## Formation energy, density and volume per atom of crystals that contain germanium from calculation

We calculate the formation energy, density and volume per atom of 9 crystals that contain germanium with rev-vdW-DF2, using VASP 6.6.1, and collect the results in the table below. The mean atomic mass is not a result of the calculations. It follows directly from the formula.

```
crystal,structure,formation energy (eV/atom),mean atomic mass (u),density (g/cm³),volume per atom (Å³)
GaGe2BiTe5,R3m,-0.137,118,6.648,29.473
TiGe2SbTe5,P3m1,-0.229,106,6.247,28.142
GeSeS,P3m1,-0.235,61,4.758,21.366
GeS,Pnma,-0.398,52,4.176,20.812
SrGeCl4,P4/nmm,-1.729,50,3.327,25.123
Si5Ge3Sn3C5,P3m1,0.396,48,4.895,16.422
Ge2NF,Pmn2_1,-0.708,45,5.039,14.685
SiGe7C8,P3m1,0.657,40,5.077,12.931
Si3GeC2,P6_3mc,0.132,30,3.592,13.940
```

- GaGe2BiTe5 has the largest volume per atom in the table, 29.473 Å³, and SiGe7C8 has the smallest, 12.931 Å³.
- Sort the table by volume per atom, and the mean atomic mass mostly increases along with it.
- SrGeCl4 does not fit this tendency: its volume per atom is larger than that of GeSeS (25.123 Å³ against 21.366 Å³), yet its mean atomic mass is lower, 50 u against 61 u.
- The 3 crystals that contain carbon have a mean volume per atom of 14.431 Å³. The others average 23.267 Å³.